## Net spin moments per atom of crystals of two elements

What follows are the calculated net spin moments per atom of 7 crystals of two elements. The method was MS0, and the program was VASP. The crystal structures were relaxed beforehand with PBEsol. The mean atomic mass needs no simulation. Each formula determines it.

```
crystal         mean atomic mass (u)  net moment per atom (μB)
CrAu4 (C2/m)                     168                     0.000
CeSi (Pnma)                       84                     0.632
Co7Ni (Fm-3m)                     59                     1.634
Co4Ni (C2/m)                      59                     1.564
CoNi (P4/mmm)                     59                     1.228
AlNi7 (I4/mmm)                    55                     0.541
NiO (R-3m)                        37                     0.000
```

On average, the net spin moment per atom is 1.475 μB for the 3 crystals that contain cobalt. For the rest, it is 0.293 μB. In this table, the net spin moment per atom and the mean atomic mass show no clear relation.